## Calculated work function and density of states near the Fermi level for films with (001) faces

The work function and density of states near the Fermi level of 12 films with (001) faces were computed in SIESTA at the revPBE level and are listed here. The crystal structures were relaxed beforehand with PBEsol.

| crystal | crystal structure | film | work function (eV) | DOS within 0.2 eV of the Fermi level (states/eV per atom) |
|---|---|---|---|---|
| HfCuGe(001) | I4/mmm | 13.3 Å | 2.993 | 0.418 |
| ZrC(001) | – | 9 Å, Zr at the surface | 3.490 | 0.158 |
| Zr2AlN3(001) | I4/mmm | 20.0 Å | 0.638 | 0.268 |
| Hf2NbN3(001) | Immm | 4.7 Å | 3.154 | 0.672 |
| AlPt(001) | P2_13 | 9.7 Å | 4.290 | 0.284 |
| Si(001) | I4_1/amd | 10.5 Å | 4.210 | 0.338 |
| Ta2NbV2C5(001) | Immm | 15.3 Å | 3.632 | 0.529 |
| CoWP(001) | Pnma | 13.4 Å | 3.917 | 0.670 |
| CoNiSi2(001) | P2_1 | 4.4 Å | 4.522 | 0.546 |
| ZrVC2(001) | – | 9 Å, V at the surface | 4.344 | 0.325 |
| CoPdSi2(001) | P2_1 | 4.6 Å | 4.546 | 0.522 |
| AlCo(001) | P2_13 | 11.4 Å | 4.244 | 1.117 |

- The density of states near the Fermi level ranges from 0.158 states/eV per atom for ZrC(001) to 1.117 states/eV per atom for AlCo(001).
- The density of states near the Fermi level does not follow the work function in any clear way here.
- The work function barely differs between AlPt(001) (4.290 eV) and AlCo(001) (4.244 eV), while the density of states near the Fermi level does: 0.284 states/eV per atom against 1.117 states/eV per atom.